**The mean nearest-neighbour distance and surface energy of films with (110) faces**

This table covers 9 films with (110) faces. Its columns show the mean nearest-neighbour distance and surface energy. Each value is the result of a calculation with SevenNet-0, done in SevenNet.

```
crystal       crystal structure    film  mean nearest-neighbour distance (Å)  surface energy (J/m²)
MgGeAs2(110)              I-42d   4.2 Å                               2.4871                  0.437
Co3Ir(110)               Cmc2_1  13.1 Å                               2.4746                  2.241
ZnSiP2(110)               I-42d   3.8 Å                               2.2271                  0.525
Al2CoCu(110)             P4/mmm   4.0 Å                               2.4205                  1.510
SrCaPBr(110)             P4/mmm  12.3 Å                               2.9731                  0.294
SiO2(110)                C222_1   8.8 Å                               1.6012                  1.459
TiNbGe4(110)               F222   8.7 Å                               2.6191                  1.143
PbSe(110)             rock salt   8.8 Å                               2.8818                  0.229
Ti2CN(110)               P4/mmm   4.3 Å                               2.0285                  1.640
```

There is a clear trend. A larger mean nearest-neighbour distance tends to come with a lower surface energy. A few crystals may break it. The tendency does not hold for Co3Ir(110) and SiO2(110). With 2.4746 Å against 1.6012 Å, Co3Ir(110) has the larger mean nearest-neighbour distance, but with 2.241 J/m² against 1.459 J/m², its surface energy is higher.